## On the volume per atom and density of crystals of space group P6_3/mmc

BLYP calculations in the unnamed plane-wave code give the volume per atom and density shown below for 14 crystals of space group P6_3/mmc.

<table>
<tr><th>crystal</th><th>volume per atom (Å³)</th><th>density (g/cm³)</th></tr>
<tr><td>Ni</td><td>11.4</td><td>8.527</td></tr>
<tr><td>Co</td><td>10.8</td><td>9.047</td></tr>
<tr><td>Na</td><td>37.4</td><td>1.021</td></tr>
<tr><td>Te</td><td>36.1</td><td>5.874</td></tr>
<tr><td>Ta</td><td>19.4</td><td>15.502</td></tr>
<tr><td>Mg</td><td>23.5</td><td>1.715</td></tr>
<tr><td>Sr</td><td>56.4</td><td>2.579</td></tr>
<tr><td>As</td><td>21.7</td><td>5.740</td></tr>
<tr><td>K</td><td>75.9</td><td>0.856</td></tr>
<tr><td>Ca</td><td>42.7</td><td>1.558</td></tr>
<tr><td>Zr</td><td>24.2</td><td>6.259</td></tr>
<tr><td>Mn</td><td>11.2</td><td>8.142</td></tr>
<tr><td>Hf</td><td>23.3</td><td>12.739</td></tr>
<tr><td>Fe</td><td>10.9</td><td>8.509</td></tr>
</table>

- Values of volume per atom run from 10.8 Å³ (Co) up to 75.9 Å³ (K).
- Crystals whose volume per atom is larger tend to have a lower density.
- This does not hold for Hf and Mn. Although Hf has the larger volume per atom (23.3 Å³ against 11.2 Å³), its density of 12.739 g/cm³ is higher than the 8.142 g/cm³ of Mn.
- Despite a larger volume per atom, Hf is denser than Mn, since its mean atomic mass is 178 u compared with 55 u for Mn.
- In a further exception, the volume per atom of Ta is larger than that of Fe, 19.4 Å³ against 10.9 Å³, while its density is higher, 15.502 g/cm³ against 8.509 g/cm³.
- Ta is denser than Fe although its volume per atom is larger, because its atoms are heavier on average: 181 u against 56 u.
- With almost equal volumes per atom of 23.5 Å³ and 23.3 Å³, Mg and Hf still differ clearly in density: 1.715 g/cm³ against 12.739 g/cm³.